Computed densities for a set of crystals of space group P-4m2 that contain fluorine

This section turns to 10 crystals of space group P-4m2 that contain fluorine, whose densities were computed with PBE as implemented in VASP and are listed in the table that follows. The column of mean atomic masses stands apart from the rest, as these values follow from the formula rather than from the calculations.

```
crystal     density (g/cm³)  mean atomic mass (u)
Sc2H3F3                1.96                 18.74
InH2F3                 5.10                 28.97
CuGe2F4                4.97                 40.69
WCl2F4                 5.47                 47.25
Zr3Si2F                5.38                 58.14
SbAsF2                 5.40                 58.67
Lu2SiNF2               8.71                 71.67
Lu2YF3                 6.77                 82.64
La2Bi2S4OF             6.37                 85.90
Lu3F2                  9.37                112.58
```

Of all the crystals listed, Lu3F2 shows the highest density (9.37 g/cm³), while the lowest density belongs to Sc2H3F3 (1.96 g/cm³). In most cases, a crystal whose density is higher than that of another also has the higher mean atomic mass of the two, though some pairs depart from this pattern. Lu2SiNF2 runs against this tendency: its density of 8.71 g/cm³ is higher than that of La2Bi2S4OF (6.37 g/cm³), yet its mean atomic mass, 71.67 u, is lower than the 85.90 u found for La2Bi2S4OF. Although the atoms of La2Bi2S4OF are heavier, it is the less dense of the two, because they take up more room, with a volume per atom of 22.39 Å³ against 13.67 Å³ for Lu2SiNF2. For the 3 crystals that contain lutetium, the density averages 8.28 g/cm³, whereas for the remaining crystals it averages 4.95 g/cm³.